**Crystals of space group R3m that contain carbon: lattice parameter a and basal-plane product of resistivity and mean free path**

Using PBE in VASP, we obtain the lattice parameter a and basal-plane product of resistivity and mean free path of 10 crystals of space group R3m that contain carbon. The table below lists the results.

```
crystal  a (Å)  basal-plane product of resistivity and mean free path (×10⁻¹⁶ Ω m²)
TiVMoC2  3.026                                                                14.21
HfNbCN   3.191                                                                 7.84
ZrNbCN   3.212                                                                 8.28
TiCrC    2.985                                                                10.86
VWAsC    3.127                                                                14.38
TaNbCN   3.152                                                                 6.95
VWCO     3.080                                                                 7.48
HfWMoC2  3.162                                                                 9.15
HfTiC    3.199                                                                11.31
VWCN     3.038                                                                 6.99
```

In this table, the lattice parameter a does not follow the basal-plane product of resistivity and mean free path in any clear way. The 4 crystals that contain nitrogen have a mean basal-plane product of resistivity and mean free path of 7.51 ×10⁻¹⁶ Ω m², the others a mean of 11.23 ×10⁻¹⁶ Ω m².